# Calculated maximum shift of a host atom, outward shift of the neighbours and defect formation energy of zirconium vacancies

In this table you will find 9 zirconium vacancies. I computed their maximum shift of a host atom, outward shift of the neighbours and defect formation energy with PET-OMAD-S, running UPET.

```
crystal    crystal structure                                                               defect  max. shift of a host atom (Å)  mean outward shift of neighbours (Å)  defect formation energy (eV)
Zr4TiC5                 C2/m                           Zr vacancy (site 1 of 2), cell of 29 atoms                           0.17                                 0.108                          9.37
ZrN                   I4/mmm  Zr vacancy, +3% biaxial strain in the (001) plane, cell of 31 atoms                           0.13                                 0.093                          3.79
Zr3HfC4               P4/mmm                           Zr vacancy (site 2 of 2), cell of 31 atoms                           0.11                                 0.092                          9.42
ZrHfTi2N4               C2/m                                         Zr vacancy, cell of 31 atoms                           0.10                                 0.039                          2.81
Zr2CS               P6_3/mmc                                         Zr vacancy, cell of 31 atoms                           0.10                                 0.100                          4.69
ZrV2             cubic Laves                                         Zr vacancy, cell of 23 atoms                           0.09                                 0.041                          3.39
ZrHfN2                P4/nmm                                         Zr vacancy, cell of 31 atoms                           0.07                                 0.043                          3.13
ZrHf3N4                Pm-3m                                         Zr vacancy, cell of 31 atoms                           0.06                                 0.022                          2.85
ZrCu5                  F-43m                                         Zr vacancy, cell of 23 atoms                           0.04                                −0.004                          3.47
```

I find the largest outward shift of the neighbours for the Zr vacancy in Zr4TiC5, at 0.108 Å, and the smallest for the Zr vacancy in ZrCu5, at −0.004 Å. If I compare two crystals from the table, the one with the larger maximum shift of a host atom more often than not has the larger outward shift of the neighbours. Compare the Zr vacancy in ZrHfTi2N4 and the Zr vacancy in ZrHfN2. The maximum shift of a host atom is 0.10 Å for the Zr vacancy in ZrHfTi2N4 and 0.07 Å for the Zr vacancy in ZrHfN2, the outward shift of the neighbours 0.039 Å and 0.043 Å. Here the crystal with the larger maximum shift of a host atom has the smaller outward shift of the neighbours, contrary to the trend. Among the 3 crystals that contain carbon, the outward shift of the neighbours averages 0.100 Å. Among the others it averages 0.039 Å.